Crystals of space group P6_3 and their volume per atom, band gap on the k-point mesh and formation energy

Below are 13 crystals of space group P6_3. Their volume per atom, band gap on the k-point mesh and formation energy were calculated with PBE+U. The program was VASP 6.6.1. Zero stands for any gap under 0.1 eV.

| crystal | volume per atom (Å³) | gap on the k-point mesh (eV) | formation energy (eV/atom) |
|---|---|---|---|
| Sc3VSiO9 | 11.19 | 2.28 | −3.313 |
| Cr3BTeO9 | 10.34 | 2.13 | −2.172 |
| KNiSiO4 | 15.37 | 1.79 | −2.163 |
| Mn4BO7 | 10.75 | 0.00 | −2.127 |
| Mn4GeO7 | 12.12 | 1.28 | −2.037 |
| Gd3MgAlS7 | 21.56 | 2.40 | −2.037 |
| MnCo3SiO7 | 10.71 | 1.75 | −1.908 |
| Gd3CrBeS7 | 20.47 | 1.17 | −1.869 |
| LiGd3GeS7 | 21.00 | 2.21 | −1.853 |
| Gd3ZnGaS7 | 21.85 | 2.08 | −1.812 |
| Co4SiO7 | 10.33 | 0.00 | −1.734 |
| Ni4GeO7 | 10.47 | 1.08 | −1.333 |
| FeI3O9 | 15.77 | 2.66 | −0.984 |

The highest formation energy in the table belongs to FeI3O9, at −0.984 eV/atom. The lowest belongs to Sc3VSiO9, at −3.313 eV/atom. The formation energy does not tell us much about the volume per atom here. Cr3BTeO9 and KNiSiO4 have nearly the same formation energy: −2.172 eV/atom and −2.163 eV/atom. Their volumes per atom differ clearly: 10.34 Å³ and 15.37 Å³.